This table gives calculated density and mean nearest-neighbour distance of 10 crystals of space group P-3m1 that contain aluminium. The calculations were done with MACE-MPA-0 in MACE 0.3.16. Mean atomic masses are taken from the formulas, not from the calculations.

```
crystal      density (g/cm³)  mean atomic mass (u)  mean nearest-neighbour distance (Å)
AlAuSn2                8.025                115.34                                2.790
TiAl2                  3.471                 33.94                                2.772
LaAl2Ge2               4.951                 67.63                                2.688
Al3Rh2Ru               7.952                 64.64                                2.591
Al3Ru2                 5.989                 56.62                                2.517
AlFe2Co3               7.470                 52.58                                2.464
Ti3Nb3Al2C4            5.534                 43.69                                2.270
Al7InN8                4.740                 25.98                                2.036
MnAlIn2O6              5.767                 40.76                                1.982
Al2O3                  3.369                 20.39                                1.873
```

The mean nearest-neighbour distance ranges from 1.873 Å for Al2O3 to 2.790 Å for AlAuSn2. Most crystals with a higher mean atomic mass also have a larger mean nearest-neighbour distance, with some exceptions. Compare Al3Ru2 and TiAl2. With 56.62 u, the mean atomic mass of Al3Ru2 is higher than the 33.94 u of TiAl2, yet its mean nearest-neighbour distance, 2.517 Å, is smaller than 2.772 Å.